Using VASP with r2SCAN, we calculated the maximum zone-centre phonon frequency without LO shift, phonon-limited electron mobility at 300 K, phonon-limited hole mobility at 300 K and c-axis lattice thermal conductivity at 300 K of 7 crystals of three elements. The table summarizes the values. Mobilities combine HSE06 bands (VASP) with GGA electron–phonon couplings (Quantum ESPRESSO).

```
crystal	structure	max. phonon at Γ, no LO shift (cm⁻¹)	electron mobility at 300 K (cm²/(V s))	hole mobility at 300 K (cm²/(V s))	c-axis lattice thermal conductivity at 300 K (W/(m K))
AlIn2As3	P3m1	357.7	6566	400.0	16
Cd2TeSe	P-4m2	165.0	967	81.2	5
Sr2CaTe3	P-3m1	199.3	70	52.1	6
Al2CO	I-42d	830.3	380	25.6	47
Mg2SeS	R-3m	350.9	139	34.3	6
Mg2TeSe	P3m1	296.0	291	34.1	11
Ti2N2O	I4/mmm	782.3	300	134.6	24
```

- Of the crystals in the table, Al2CO has the highest c-axis lattice thermal conductivity at 300 K, at 47 W/(m K), and Cd2TeSe has the lowest, at 5 W/(m K).
- In most cases, a higher maximum zone-centre phonon frequency without LO shift goes together with a higher c-axis lattice thermal conductivity at 300 K.
- One exception: Mg2SeS has a higher maximum zone-centre phonon frequency without LO shift than Mg2TeSe (350.9 cm⁻¹ against 296.0 cm⁻¹), while the c-axis lattice thermal conductivity at 300 K of Mg2SeS is lower (6 W/(m K) against 11 W/(m K)).